The table holds calculated electron affinity, band gap and ionisation energy. It covers 9 films that contain gallium. The method is PBE, and the program is CP2K. The structures used here come from an earlier relaxation with PBEsol.

```
crystal	crystal structure	film	electron affinity (eV)	band gap (eV)	ionisation energy (eV)
GaF3(10-10)	R-3c	7.2 Å	5.873	3.69	9.560
GaPO4(100)	I-4	4.9 Å	5.120	3.07	8.188
InGaZnO4(11-20)	R3m	6.6 Å	4.744	1.63	6.376
GaIn2P3(100)	Imm2	6.1 Å	4.726	0.57	5.300
Ga5In2N7(110)	–	11 Å, In at the surface	4.382	0.27	4.653
Al2GaInP4(11-20)	R3m	7.9 Å	4.275	1.40	5.679
Ga4C3(11-20)	R-3m	8.4 Å	4.017	0.41	4.429
AlGa4As5(100)	I-4	18.0 Å	3.997	0.95	4.947
AlGa2AsP2(010)	Imm2	3.9 Å	3.671	1.90	5.574
```

- The band gap ranges from 0.27 eV for Ga5In2N7(110) to 3.69 eV for GaF3(10-10).
- Crystals with a higher ionisation energy mostly have a larger band gap as well.
- InGaZnO4(11-20) and AlGa2AsP2(010) are one exception to this. The ionisation energy of InGaZnO4(11-20) is higher (6.376 eV against 5.574 eV). Its band gap is smaller (1.63 eV against 1.90 eV).
- The mean band gap is 0.97 eV for the 4 crystals that contain indium. For the remaining crystals it is 2.00 eV.